The table lists mean nearest-neighbour distance and band gap for 13 crystals of space group I-42m, calculated with PBEsol in VASP. The atomic mass column is taken from the formula and was not calculated.

| crystal | mean nearest-neighbour distance (Å) | mean atomic mass (u) | band gap (eV) |
|---|---|---|---|
| NaScRu2O6 | 2.0019 | 36.61 | 0.00 |
| LaSn2O6 | 2.0880 | 52.48 | 0.00 |
| Ba6VSiO10 | 2.1497 | 59.06 | 0.00 |
| La2ZrPbO6 | 2.2620 | 67.22 | 1.26 |
| NiSn3P4 | 2.3102 | 67.34 | 0.00 |
| MgAg2SiSe4 | 2.4117 | 73.00 | 0.71 |
| CdAg2GeSe4 | 2.4803 | 89.58 | 0.00 |
| Al4Sb3P | 2.4997 | 63.02 | 0.98 |
| Ce4Fe2IrRuSi4 | 2.5710 | 89.82 | 0.00 |
| CdCu2GeTe4 | 2.5891 | 102.82 | 0.00 |
| InFe2AgTe4 | 2.5999 | 105.60 | 0.00 |
| Hg4Te3Se | 2.7332 | 158.02 | 0.00 |
| RbAg2SbTe4 | 2.8608 | 116.67 | 0.00 |

Where the mean atomic mass is higher, the mean nearest-neighbour distance is larger in most cases. NiSn3P4 and Al4Sb3P run against this: NiSn3P4 has the higher mean atomic mass (67.34 u against 63.02 u), yet its mean nearest-neighbour distance is smaller, 2.3102 Å against 2.4997 Å. RbAg2SbTe4 has the largest mean nearest-neighbour distance (2.8608 Å), NaScRu2O6 the smallest (2.0019 Å).

Calculated with PBEsol, band gaps usually come out smaller than measured.